## Films that contain sulfur: calculated band gap, electron affinity, ionisation energy and surface energy

I ran PBEsol calculations in PySCF 2.15.1 for 8 films that contain sulfur, and the table gives the band gap, electron affinity, ionisation energy and surface energy that came out of them.

```
crystal,crystal structure,film,band gap (eV),electron affinity (eV),ionisation energy (eV),surface energy (J/m²)
Li2S(111),antifluorite,16.4 Å,3.713,0.943,4.656,0.42
Ge2TeS(11-20),R3m,8.0 Å,0.716,4.223,4.939,0.33
Al2CS(11-20),R3m,6.9 Å,1.049,3.963,5.011,1.34
CdPbS2(100),Pmn2_1,7.7 Å,1.598,3.575,5.173,0.38
CdHgSeS(11-20),R3m,6.4 Å,1.202,4.373,5.574,0.33
Cd2HgSeS2(11-20),P3m1,4.2 Å,1.850,3.819,5.668,0.29
Cd2SeS(11-20),P3m1,10.5 Å,1.518,4.373,5.891,0.33
SnSeS(110),I4_1md,7.9 Å,0.655,5.267,5.922,0.35
```

Of all the crystals here, SnSeS(110) has the largest electron affinity (5.267 eV), while Li2S(111) has the smallest (0.943 eV). A larger band gap usually goes with a smaller electron affinity here.

Compare Cd2SeS(11-20) with Al2CS(11-20). Although Cd2SeS(11-20) has the larger band gap, 1.518 eV against 1.049 eV, its electron affinity of 4.373 eV is larger than that of Al2CS(11-20), 3.963 eV. Averaged over the 4 crystals that contain selenium, the electron affinity is 4.458 eV, compared with 3.176 eV for the remaining crystals.